Here you will find calculated values of the Debye temperature and minimum optical phonon frequency for 13 crystals of space group Cmcm. The calculations were done with SevenNet-l3i5 in SevenNet 0.13.0.

| crystal | elastic Debye temperature (K) | min. optical phonon at Γ (cm⁻¹) |
|---|---|---|
| InCuAu | 140.8 | 33 |
| ThZnSe3 | 198.0 | -77 |
| ThFeSe3 | 245.2 | 44 |
| LaTiGe2 | 245.9 | 43 |
| YAlGa | 257.1 | 69 |
| LuRe2SiC | 257.2 | 42 |
| Hf3Co2Ge3 | 261.3 | 47 |
| LaRe2SiC | 277.6 | 78 |
| FeCo3Ge | 356.2 | 62 |
| CaHf2O5 | 387.9 | 65 |
| MgHf2O5 | 418.4 | 63 |
| Sb3N5 | 448.5 | 95 |
| ZnSi2O5 | 645.2 | 96 |

The minimum optical phonon frequency and the Debye temperature tend to go together in this table: a higher minimum optical phonon frequency usually comes with a higher Debye temperature. Compare YAlGa with FeCo3Ge. Although YAlGa has the higher minimum optical phonon frequency (69 cm⁻¹, against 62 cm⁻¹ for FeCo3Ge), its Debye temperature of 257.1 K is lower than the 356.2 K of FeCo3Ge. The same kind of exception appears for LaRe2SiC and MgHf2O5. Although LaRe2SiC has the higher minimum optical phonon frequency, with 78 cm⁻¹ against 63 cm⁻¹, the Debye temperature of LaRe2SiC is lower, at 277.6 K compared with 418.4 K for MgHf2O5. The highest Debye temperature in the table belongs to ZnSi2O5, at 645.2 K. The lowest belongs to InCuAu, at 140.8 K. Where a phonon frequency is listed with a minus sign, the frequency is imaginary. A structure with such a mode is not stable in the form shown here.